Table of minimum direct gap and mean nearest-neighbour distance for films that contain mercury

Using SIESTA with AM05, minimum direct gap and mean nearest-neighbour distance were computed for 8 films that contain mercury, and these values make up the table below.

```
crystal              crystal structure                    film  minimum direct gap (eV)  mean nearest-neighbour distance (Å)
Cd3Hg3Te2S4(11-20)                   –   7 Å, S at the surface                      0.8                               2.6367
Cd3Hg3Te2Se4(11-20)                  –  7 Å, Se at the surface                      1.0                               2.7121
Hg2TeS(11-20)                      R3m                   8.8 Å                      1.0                               2.5844
CdHgTeSe(11-20)                    R3m                   8.9 Å                      1.1                               2.6684
MgCd2HgSe4(010)                     Cm                   8.6 Å                      1.6                               2.6012
TiHgN2(11-20)                     P3m1                   3.4 Å                      1.6                               1.9090
ZnHgS2(11-20)                      R3m                   5.9 Å                      1.9                               2.3536
HgCdTe2(11-20)                    P3m1                   4.6 Å                      2.3                               2.7596
```

Within this table, mean nearest-neighbour distance and minimum direct gap show no clear relation.